**Table of electron affinity and minimum direct gap: films with (010) faces**

This page collects calculated values of electron affinity and minimum direct gap for 16 films with (010) faces. All calculations were carried out in VASP with LAK. Before these calculations, all structures were relaxed with PBE.

```
crystal	crystal structure	film	electron affinity (eV)	minimum direct gap (eV)
ZrHfO4(010)	P2_1/m	7.2 Å	2.18	4.198
MgSiN2(010)	Pna2_1	13.0 Å	2.25	3.694
YScInN3(010)	–	7 Å, Y at the surface	2.36	1.924
Lu2YSc3In3N9(010)	–	7 Å, Lu at the surface	2.58	1.883
CaMgF4(010)	Cmmm	3.6 Å	2.81	4.502
CaMgC4(010)	Cm	7.4 Å	2.97	3.419
Ta2O5(010)	Cmmm	6.6 Å	3.38	3.426
ZrTiO4(010)	P2_12_12	10.3 Å	3.78	3.333
AlGaIn2As4(010)	Cm	10.5 Å	3.92	1.389
Ge2Sn2Te3Se(010)	Cm	10.8 Å	3.94	0.838
Al4SbAsP2(010)	Cm	10.1 Å	4.28	1.368
AlGaInP3(010)	Cm	6.0 Å	4.70	1.300
Al3As2P(010)	Imm2	6.0 Å	4.95	0.894
MgV2O6(010)	C2/m	3.5 Å	4.96	2.831
TaTlS3(010)	Pnma	3.5 Å	5.04	1.689
SnO2(010)	–	12 Å, O at the surface	6.20	1.590
```

The minimum direct gap is largest for CaMgF4(010) and smallest for Ge2Sn2Te3Se(010), with values of 4.502 eV and 0.838 eV respectively. Crystals with a larger electron affinity tend to have a smaller minimum direct gap, although the trend is not without exceptions.

The trend does not hold for MgV2O6(010) and AlGaIn2As4(010). Although the electron affinity of MgV2O6(010) is larger (4.96 eV compared with 3.92 eV), its minimum direct gap of 2.831 eV is larger than the 1.389 eV of AlGaIn2As4(010). With electron affinities of 4.95 eV and 4.96 eV, Al3As2P(010) and MgV2O6(010) are nearly alike in this respect, but their minimum direct gaps, 0.894 eV and 2.831 eV, are clearly apart. Averaged over the 4 crystals that contain magnesium, the minimum direct gap is 3.611 eV. The remaining crystals average 1.986 eV.